The table lists 8 crystals of space group Cmcm with their maximum zone-centre phonon frequency without LO shift, minimum optical phonon frequency and mean nearest-neighbour distance, calculated with PET-OMat-S in UPET.

| crystal | max. phonon at Γ, no LO shift (cm⁻¹) | min. optical phonon at Γ (cm⁻¹) | mean nearest-neighbour distance (Å) |
|---|---|---|---|
| LuCrGe2 | 334 | −94.0 | 2.54 |
| Na2WO4 | 884 | 25.6 | 1.97 |
| Na2MoO4 | 836 | 40.8 | 1.94 |
| LiH2ClO | 3399 | 41.1 | 1.44 |
| AgPdSi2 | 417 | 41.5 | 2.53 |
| Na2CrO4 | 935 | 43.8 | 1.86 |
| LaAu | 112 | 57.6 | 3.17 |
| Li2CuP | 423 | 90.0 | 2.41 |

The highest minimum optical phonon frequency belongs to Li2CuP, at 90.0 cm⁻¹. The lowest belongs to LuCrGe2, at −94.0 cm⁻¹. The minimum optical phonon frequency does not follow the maximum zone-centre phonon frequency without LO shift in any clear way here. Along Na2CrO4 43.8 cm⁻¹, Na2MoO4 40.8 cm⁻¹, Na2WO4 25.6 cm⁻¹, where one element is replaced by the next in its group, the minimum optical phonon frequency drops step by step.

Some frequencies in this table are negative. A negative entry marks an imaginary frequency, so the structure is not stable as given.